We computed the elastic constant C33, shear modulus, formation energy and maximum zone-centre phonon frequency without LO shift of 8 crystals that contain oxygen at the PBEsol level in Quantum ESPRESSO, and the table gathers the values.

```
crystal,C33 (GPa),shear modulus (GPa),formation energy (eV/atom),"max. phonon at Γ, no LO shift (cm⁻¹)"
GeO2 (rutile),534.29,131.1,-1.763,819.12
AlInCu2O4 (P-3m1),438.68,49.8,-1.554,753.94
AgBO2 (I-42d),271.08,84.3,-1.451,947.68
NbAlO4 (I-4m2),220.96,66.4,-2.832,697.47
MgZn2O3 (I-4m2),155.90,41.1,-1.863,578.44
SrAgO2 (P4/mmm),138.14,52.8,-1.554,568.30
SiO2 (I-42d),83.76,29.2,-2.877,1104.14
CsClO3 (R3m),16.71,8.4,-0.866,926.42
```

The elastic constant C33 and the shear modulus largely go together in this set: a higher elastic constant C33 usually comes with a higher shear modulus. One departure concerns AlInCu2O4 and NbAlO4. With 438.68 GPa, AlInCu2O4 has a higher elastic constant C33 than NbAlO4 with 220.96 GPa, but its shear modulus is lower: 49.8 GPa compared with 66.4 GPa. At the top end of the elastic constant C33 values sits GeO2 with 534.29 GPa. At the bottom end is CsClO3 with 16.71 GPa.